We take 15 crystals that contain potassium and compare their minimum direct gap, volume per atom, elastic constant C12 and elastic constant C11, calculated with PBEsol using Quantum ESPRESSO.

\begin{tabular}{lrrrr}
\hline
crystal & minimum direct gap (eV) & volume per atom (Å³) & C12 (GPa) & C11 (GPa) \\
\hline
KClO3 (R3m) & 4.98 & 16.27 & 12.76 & 40.80 \\
KBr (CsCl type) & 4.29 & 30.13 & 6.11 & 45.23 \\
KScO2 (R-3m) & 4.11 & 13.40 & 64.64 & 232.78 \\
K2PtH6 (Fm-3m) & 3.96 & 14.39 & 12.15 & 30.33 \\
KTaO3 (cubic perovskite) & 2.76 & 12.67 & 78.20 & 454.43 \\
KLaS2 (R-3m) & 2.75 & 28.11 & 26.20 & 85.13 \\
K2CdH4 (I4/mmm) & 2.65 & 15.86 & 17.67 & 48.61 \\
KYSe2 (R-3m) & 2.59 & 28.02 & 21.05 & 79.31 \\
KLaTi2O6 (P4/mmm) & 2.05 & 11.77 & 97.36 & 334.11 \\
K2SrNb2O7 (I4/mmm) & 1.93 & 14.21 & 52.11 & 283.25 \\
KGaSe2 (I-42d) & 1.73 & 28.12 & 23.88 & 64.36 \\
KBa2BrO6 (Fm-3m) & 1.47 & 14.88 & 39.98 & 180.34 \\
KAu3Se2 (P-3m1) & 1.37 & 26.80 & 19.20 & 34.38 \\
KMgAs (P4/nmm) & 1.25 & 26.27 & 8.17 & 69.81 \\
KTaO2 (P6\_3/mmc) & 1.02 & 12.35 & 107.36 & 349.04 \\
\hline
\end{tabular}

Sort by elastic constant C11 and the elastic constant C12 mostly climbs along, though a few crystals step out of line. Compare KMgAs and KAu3Se2. The elastic constant C11 of KMgAs is higher (69.81 GPa against 34.38 GPa), but its elastic constant C12 is lower (8.17 GPa against 19.20 GPa). Looking at elastic constant C11, the range runs from 30.33 GPa for K2PtH6 up to 454.43 GPa for KTaO3. Split the table: the 7 crystals that contain oxygen average 267.82 GPa in elastic constant C11, the remaining ones 57.14 GPa.